### Calculated mean nearest-neighbour distance and formation energy for a set of crystals that contain tin

Below are 11 crystals that contain tin with their mean nearest-neighbour distance and formation energy. The values were calculated with r2SCAN+rVV10, using the unnamed code. Unlike the other columns, the mean atomic mass follows directly from the formula.

| crystal | structure | mean nearest-neighbour distance (Å) | formation energy (eV/atom) | mean atomic mass (u) |
|---|---|---|---|---|
| Sr2HfSnO6 | P4/mmm | 2.198 | -3.1114 | 57 |
| Si4Ge4Sn3C3 | R3m | 2.208 | 0.4129 | 57 |
| SnPbF4 | P4/nmm | 2.271 | -2.5309 | 67 |
| TaSn2SeS5 | Cm | 2.488 | -0.7464 | 73 |
| GaCu6Sn | P-6m2 | 2.571 | -0.0310 | 71 |
| CsTl3Sn2Cl12 | P-4m2 | 2.678 | -1.4504 | 78 |
| Ti2ZnSn | Pmmm | 2.773 | -0.3033 | 70 |
| AuPdSn6Bi2 | C2 | 2.827 | -0.0678 | 143 |
| SnPb2SeS2 | I4mm | 2.915 | -0.6168 | 113 |
| SnTe | Pnma | 2.947 | -0.2702 | 123 |
| Sn3PbTe4 | Pm-3m | 3.187 | -0.3280 | 134 |

In most cases, the crystal with the higher mean atomic mass also has the larger mean nearest-neighbour distance. Compare TaSn2SeS5 with Ti2ZnSn: mean atomic mass 73 u against 70 u, mean nearest-neighbour distance 2.488 Å against 2.773 Å. The mean atomic mass of TaSn2SeS5 is higher, and still its mean nearest-neighbour distance is smaller.